Each of the 8 point defects in crystals that contain hafnium in the table has been treated with HSE06 in VASP, and the maximum atomic spin moment and gap between filled and empty levels given there are the results of these calculations. Geometries were taken from an earlier relaxation with PBE+D3(BJ).

| crystal | crystal structure | defect | max. spin moment of an atom (μB) | gap between filled and empty levels (eV) |
|---|---|---|---|---|
| HfS2 | CdI2 type | Sc-doped, +3% biaxial strain in the (0001) plane, cell of 27 atoms | 0.05 | 0.000 |
| HfSnS4 | P-3m1 | 11.1% Sb | 0.15 | 0.000 |
| ZrHfSnSe6 | P3m1 | As-doped, cell of 36 atoms | 0.24 | 0.000 |
| ZrHf2SeS5 | P3m1 | Se vacancy, cell of 35 atoms | 0.05 | 0.154 |
| HfAsI | P3m1 | Hf interstitial, −1% biaxial strain in the (0001) plane, cell of 28 atoms | 0.17 | 0.271 |
| HfS3 | P2_1/m | Ta-doped, +1.5% biaxial strain in the (001) plane, cell of 32 atoms | 0.56 | 0.522 |
| Hf2BrN2Cl | R3m | Hf vacancy (site 2 of 2), cell of 23 atoms | 0.55 | 1.015 |
| HfBrN | Pmmn | N-on-Br antisite, cell of 24 atoms | 1.15 | 1.617 |

Broadly speaking, maximum atomic spin moment and gap between filled and empty levels move together: the crystals whose maximum atomic spin moment is larger mostly show a larger gap between filled and empty levels. Counter to this trend, the maximum atomic spin moment of As-doped ZrHfSnSe6 (0.24 μB) is larger than that of the Se vacancy in ZrHf2SeS5 (0.05 μB), and yet the gap between filled and empty levels of As-doped ZrHfSnSe6 (0.000 eV) is smaller than that of the Se vacancy in ZrHf2SeS5 (0.154 eV). A mean gap between filled and empty levels of 0.169 eV holds for the 4 crystals that contain sulfur, and one of 0.726 eV for all other entries.